**Values of mean nearest-neighbour distance and band gap in crystals that contain silicon**

This entry gives the calculated mean nearest-neighbour distance and band gap for 8 crystals that contain silicon, obtained with mBEEF in VASP 6.6.1.

```
crystal,structure,mean nearest-neighbour distance (Å),band gap (eV)
CdSiO3,R-3c,1.90,3.3
SiGe3,P-4m2,2.42,0.8
Hf5Si3,P6_3/mcm,2.69,0.0
CuSiO3,R3c,1.81,0.0
SiPbO4,I-4,1.70,2.3
SiGe,wurtzite,2.39,1.0
TiSiO4,I-4,1.64,4.6
Zn2Si2As3P,C2,2.33,1.6
```

In most pairs of crystals, the one with the larger mean nearest-neighbour distance has the smaller band gap. Against the trend, the band gap of SiGe is larger than that of CuSiO3, 1.0 eV against 0.0 eV, although its mean nearest-neighbour distance is larger, 2.39 Å against 1.81 Å. The table places Hf5Si3 at the top in mean nearest-neighbour distance with 2.69 Å and TiSiO4 at the bottom with 1.64 Å.